Table of band gaps for crystals that contain calcium

The band gaps of 14 crystals that contain calcium follow. They were calculated with ABINIT, using G0W0@LDA. Structures: relaxed first with r2SCAN, a separate method. Mean atomic mass comes from the chemical formula alone, not from the calculations.

```
crystal	structure	mean atomic mass (u)	band gap (eV)
CsCaBr3	cubic perovskite	83	6.424
CaBr2	rutile	67	6.608
CaTiO3	cubic perovskite	27	3.430
Ca2MgSe3	P-3m1	57	3.543
CaO	rock salt	28	6.165
NaCaBr3	cubic perovskite	61	5.146
CaZrO3	cubic perovskite	36	5.194
CaHfO3	cubic perovskite	53	5.490
CaLiBr3	cubic perovskite	57	4.945
CaI2	rutile	98	5.597
Ca2MgS3	P-3m1	33	4.345
CaTlBr3	cubic perovskite	97	5.063
KCaF3	cubic perovskite	27	10.199
CsCaF3	cubic perovskite	46	10.553
```

CsCaF3 has the largest band gap in the table, 10.553 eV. CaTiO3 has the smallest band gap, 3.430 eV. There is no clear link between the band gap and the mean atomic mass in these data. The band gap increases step by step in CaTiO3 3.430 eV, CaZrO3 5.194 eV, CaHfO3 5.490 eV. Only one element changes, down the group.